Using rev-vdW-DF2 in CP2K, we calculate the volume per atom and density of states near the Fermi level for each of 19 crystals of space group Pm. The table shows the values.

```
crystal	volume per atom (Å³)	DOS within 0.2 eV of the Fermi level (states/eV per atom)
Si5C3	12.8	0.126
CoNiPt2Si4	13.6	0.301
TaSi3C4	15.3	0.249
VPtSiGe	15.4	0.634
PdPt3Si3Ge	15.7	0.252
Pt3IrSi2Ge2	15.9	0.283
HfTi3Si2Ge2	16.2	0.319
Si2GeC	16.4	0.164
HfNb3Si2Ge2	16.7	0.572
Zr3HfSi2Ge2	18.3	0.259
ZrHfPdSi	18.3	0.719
ZrHfTaSi	19.1	0.900
Si3Ge4C	19.3	0.136
Ga2B2Sb3As	22.9	0.135
ZrPtAs2Br2	23.4	0.255
NbInSe2S2	24.2	0.207
HfPtTe2S2	24.6	0.108
ReSnTe2Se2	26.6	0.501
ZrPtSb2Br2	26.8	0.407
```

We find no clear link between volume per atom and density of states near the Fermi level here.